### A comparison of density of states near the Fermi level, density, Fermi velocity and lattice parameter a among crystals with the bcc structure

Here we give the density of states near the Fermi level, density, Fermi velocity and lattice parameter a for 8 crystals with the bcc structure. These are calculated values, obtained with r2SCAN+D3(BJ) in VASP 6.6.1.

| crystal | DOS within 0.2 eV of the Fermi level (states/eV per atom) | density (g/cm³) | mean Fermi velocity (×10⁵ m/s) | a (Å) |
|---|---|---|---|---|
| Al | 0.380 | 2.837 | 16.72 | 3.16 |
| Ag | 0.269 | 10.528 | 14.44 | 3.24 |
| Li | 0.440 | 0.569 | 9.16 | 3.44 |
| Sb | 0.576 | 7.705 | 15.10 | 3.74 |
| Pb | 0.559 | 11.395 | 13.92 | 3.92 |
| Bi | 0.618 | 11.450 | 14.12 | 3.93 |
| Ca | 1.420 | 1.567 | 4.15 | 4.40 |
| K | 0.692 | 0.876 | 9.02 | 5.29 |

Sorting the table by density of states near the Fermi level shows the lattice parameter a mostly increasing along with it. The trend has exceptions. Al has a higher density of states near the Fermi level than Ag (0.380 states/eV per atom against 0.269 states/eV per atom), yet its lattice parameter a, 3.16 Å, is smaller than that of Ag, 3.24 Å.